### Calculated densities of states near the Fermi level of crystals that contain tungsten

Calculations with r2SCAN, carried out in the unnamed plane-wave code, gave the densities of states near the Fermi level of 15 crystals that contain tungsten shown in the table. The mean atomic mass column was determined from the composition alone and did not depend on the calculations.

```
crystal   structure  mean atomic mass (u)  DOS within 0.2 eV of the Fermi level (states/eV per atom)
TiWGe           R3m                101.45                                                       0.85
Co4W           I4/m                 83.91                                                       0.72
Cu4W           I4/m                 87.60                                                       0.64
TaWMoAs3         R3                114.25                                                       0.57
TiAlWC        P-6m2                 67.67                                                       0.54
V3Ga2WC2       P3m1                 62.52                                                       0.54
TiAgRuW        P4mm                110.16                                                       0.51
W3Mo         P4/mmm                161.87                                                       0.47
TaWAs2         Pmm2                128.66                                                       0.40
Hf3W3Sb2        R32                166.31                                                       0.39
NbAlWC       P6_3mc                 78.93                                                       0.38
HfWC2         P-3m1                 96.59                                                       0.36
NbWO4         I-4m2                 56.79                                                       0.23
WB4            Immm                 45.42                                                       0.08
TaWCN          Pmm2                 97.70                                                       0.07
```

The density of states near the Fermi level was highest for TiWGe (0.85 states/eV per atom) and lowest for TaWCN (0.07 states/eV per atom). The density of states near the Fermi level and the mean atomic mass did not show any consistent trend with respect to each other in this set. Grouping the crystals showed that the 3 that contain titanium had an average density of states near the Fermi level of 0.63 states/eV per atom, while the remaining ones had an average of 0.40 states/eV per atom.